### Computed Debye temperature, bulk modulus and longitudinal speed of sound of selected crystals of space group Pm-3m

Calculated values of Debye temperature, bulk modulus and longitudinal speed of sound are given below for 15 crystals of space group Pm-3m. All were obtained with r2SCAN in VASP.

| crystal | elastic Debye temperature (K) | bulk modulus (GPa) | longitudinal speed of sound (km/s) |
|---|---|---|---|
| Na3AgO | 337 | 39 | 4.7 |
| Ba3PbO | 212 | 39 | 3.4 |
| Pb4Te3S | 192 | 47 | 3.2 |
| Hg3PbTe4 | 144 | 48 | 2.8 |
| Ca3SiN | 487 | 62 | 6.9 |
| Y3GaP4 | 390 | 86 | 5.9 |
| Y3InP4 | 397 | 87 | 5.9 |
| Y3AlP4 | 446 | 88 | 6.4 |
| Sc3AlC | 664 | 105 | 8.5 |
| SrMg3O4 | 707 | 133 | 8.1 |
| CaB6 | 936 | 154 | 10.6 |
| Ni3PtSi8 | 393 | 161 | 6.1 |
| NiIr3Si8 | 325 | 193 | 5.6 |
| GaIn3N4 | 537 | 195 | 6.5 |
| Ti3TaC4 | 793 | 286 | 8.7 |

A general tendency is seen: as the longitudinal speed of sound becomes higher, the bulk modulus mostly becomes higher too. One departure from this is found for Ca3SiN compared with NiIr3Si8. The longitudinal speed of sound is higher for Ca3SiN (6.9 km/s against 5.6 km/s), but the bulk modulus is lower (62 GPa against 193 GPa).

Another exception is given by Sc3AlC and Ni3PtSi8. Although Sc3AlC has a higher longitudinal speed of sound than Ni3PtSi8, 8.5 km/s versus 6.1 km/s, a bulk modulus of 105 GPa is computed for it, which is lower than the 161 GPa of Ni3PtSi8. For Y3AlP4 (6.4 km/s) and GaIn3N4 (6.5 km/s), the longitudinal speed of sound is nearly the same, whereas the bulk modulus is 88 GPa for the former and 195 GPa for the latter. Averaged over the 3 crystals that contain lead, the bulk modulus is 45 GPa. For the remaining crystals the average is 132 GPa.